**Crystals that contain cadmium: volume per atom, density and formation energy**

What follows is a table of volume per atom, density and formation energy for 12 crystals that contain cadmium, computed with PBE in SIESTA.

| crystal | volume per atom (Å³) | density (g/cm³) | formation energy (eV/atom) |
|---|---|---|---|
| Rb2HfCdTe4 (P-6m2) | 42.8 | 4.710 | -0.5677 |
| CdSb4 (P2_1/c) | 34.2 | 5.827 | 0.0609 |
| CdSe2 (Pa-3) | 25.7 | 5.820 | -0.3659 |
| ZnCdHg8S10 (C222) | 25.5 | 6.860 | -0.5239 |
| Mg5Cd3S8 (P3m1) | 24.4 | 3.039 | -1.2125 |
| CdCuSnO3 (Pmm2) | 18.2 | 5.215 | -0.8606 |
| CdCuSi (P6_3/mmc) | 17.3 | 6.518 | 0.2380 |
| MgZn4Cd3O8 (P3m1) | 13.8 | 5.632 | -1.5232 |
| MgZn2CdO4 (Pm) | 13.5 | 5.114 | -1.6311 |
| Zn4CdO5 (Imm2) | 13.0 | 5.816 | -1.4820 |
| CdCoO2 (P4/mmm) | 11.9 | 7.093 | -0.6910 |
| Mg3ZnCdO5 (P2/m) | 10.6 | 5.173 | -2.2297 |

CdCuSi has the highest formation energy in the table, at 0.2380 eV/atom. The lowest formation energy belongs to Mg3ZnCdO5, at -2.2297 eV/atom. There is a tendency for a larger volume per atom to go with a higher formation energy. It is a tendency, not a strict rule. Compare Rb2HfCdTe4 with CdCuSi: the volume per atom is 42.8 Å³ for Rb2HfCdTe4 and 17.3 Å³ for CdCuSi, so Rb2HfCdTe4 has the larger volume per atom. Even so, its formation energy of -0.5677 eV/atom is lower than the 0.2380 eV/atom of CdCuSi. Averaged over the 4 crystals that contain magnesium, the formation energy is -1.6491 eV/atom. For the remaining crystals the mean is -0.5240 eV/atom. Calculations of this sort don't establish that each crystal can be made, and some of them exist only on paper.